Calculations with r2SCAN+SOC, carried out in the unnamed code, gave the change in volume per atom, substitution energy and distance to the site's neighbours of 12 point defects in crystals that contain nitrogen shown in the table.

| crystal | crystal structure | defect | change in volume (%) | substitution energy (eV) | mean distance to neighbours (Å) |
|---|---|---|---|---|---|
| BN | wurtzite | As-doped, cell of 72 atoms | 3.35 | 12.61 | 1.91 |
| Ti5Ge3N | P6_3/mcm | S-doped, cell of 36 atoms | 2.60 | 1.06 | 2.38 |
| HfN | rock salt | As-doped, cell of 54 atoms | 2.52 | 5.22 | 2.47 |
| Ti2InN | P6_3/mmc | B-doped, cell of 32 atoms | 1.67 | 2.26 | 2.15 |
| ScN | rock salt | Ca-doped, cell of 54 atoms | 0.94 | 3.67 | 2.36 |
| Sc3InN2 | P6_3/mmc | C-doped, cell of 36 atoms | 0.89 | 2.53 | 2.26 |
| Ta4NbN5 | P-6m2 | Zr-doped, cell of 40 atoms | 0.64 | −0.20 | 2.28 |
| Zn2GeSnN4 | Pc | Ga-doped, cell of 32 atoms | 0.22 | 1.19 | 1.94 |
| Al4PN3 | P3m1 | Ge-doped, cell of 32 atoms | −0.08 | 1.80 | 2.36 |
| MoN | P6_3mc | Re-doped, cell of 32 atoms | −0.13 | 1.49 | 2.16 |
| InN | wurtzite | Rh-doped, cell of 36 atoms | −0.47 | 3.57 | 2.00 |
| NbN | NiAs type | Al-doped, cell of 36 atoms | −0.77 | 2.08 | 2.16 |

In this set of crystals, the change in volume per atom varied without any apparent dependence on the distance to the site's neighbours. With 2.47 Å, As-doped HfN showed the largest distance to the site's neighbours of all entries. At the other end, the distance to the site's neighbours of As-doped BN was 1.91 Å. For B-doped Ti2InN and Al-doped NbN, the distance to the site's neighbours was almost equal, 2.15 Å versus 2.16 Å, while the change in volume per atom was 1.67 % for B-doped Ti2InN and −0.77 % for Al-doped NbN.